Computed Poisson's ratio, elastic constant C12 and elastic constant C44 of crystals of space group Pm-3m

For 18 crystals of space group Pm-3m, the Poisson's ratio, elastic constant C12 and elastic constant C44 were calculated with PBEsol, using the unnamed plane-wave code, and are given in the following table.

| crystal | Poisson's ratio | C12 (GPa) | C44 (GPa) |
|---|---|---|---|
| Ca3GeAs | 0.2576 | 9.3 | 12.7 |
| GaCd3N | 0.4096 | 64.5 | 14.0 |
| Ti3AlGe | 0.3071 | 9.2 | 15.5 |
| Sn3PbS4 | 0.2793 | 17.3 | 18.7 |
| Ba3MgO | 0.3096 | 25.1 | 20.0 |
| GaCu3N | 0.3920 | 111.2 | 26.3 |
| La3MgO | 0.2643 | 36.7 | 32.6 |
| Y3CuN | 0.3013 | 62.3 | 41.0 |
| Ca3GeN | 0.2244 | 36.3 | 44.2 |
| Y3CdN | 0.2122 | 44.5 | 61.1 |
| Sc3ZnO | 0.2019 | 52.6 | 79.2 |
| LaB6 | 0.2012 | 26.0 | 92.1 |
| HfNb3CN3 | 0.2735 | 143.9 | 126.3 |
| Hf3CdN4 | 0.2532 | 127.3 | 128.0 |
| Mn4N | 0.2334 | 120.0 | 142.1 |
| TaO | 0.2368 | 115.4 | 144.8 |
| Ti4BN3 | 0.2187 | 126.6 | 170.4 |
| TaV3C4 | 0.2150 | 128.4 | 193.1 |

Crystals with a higher elastic constant C44 tend to have a lower Poisson's ratio. An exception is GaCu3N compared with Ca3GeAs. Although GaCu3N has the higher elastic constant C44, 26.3 GPa against 12.7 GPa, its Poisson's ratio of 0.3920 is higher than the 0.2576 of Ca3GeAs.